## Single layers that contain bromine: band gap and mean nearest-neighbour distance

14 single layers that contain bromine with their band gap and mean nearest-neighbour distance, calculated with WC in SIESTA 5.4.2.

| crystal | band gap (eV) | mean nearest-neighbour distance (Å) |
|---|---|---|
| CdHgBr4 | 2.6 | 2.7911 |
| ZnHgBr4 | 2.4 | 2.6719 |
| BiBr3 | 3.0 | 2.8916 |
| Hg2PBr | 0.0 | 2.5716 |
| V2Br3Cl3 | 0.0 | 2.4251 |
| FeBr2 | 0.0 | 2.5894 |
| BiSbBr6 | 2.6 | 2.8365 |
| Bi2BrCl5 | 3.2 | 2.7611 |
| NiIBr | 0.3 | 2.6024 |
| Bi2Br3Cl3 | 3.1 | 2.7938 |
| Zn2PBr | 0.6 | 2.3700 |
| Mg2PBr | 1.0 | 2.5156 |
| V2Br3Cl2F | 0.0 | 2.2668 |
| Bi2Br5Cl | 3.0 | 2.8375 |

Crystals with a larger band gap mostly have a larger mean nearest-neighbour distance. An exception is Zn2PBr: its band gap is larger than that of FeBr2 (0.6 eV against 0.0 eV), yet its mean nearest-neighbour distance is smaller (2.3700 Å against 2.5894 Å). BiBr3 has the largest mean nearest-neighbour distance (2.8916 Å), and V2Br3Cl2F has the smallest mean nearest-neighbour distance (2.2668 Å).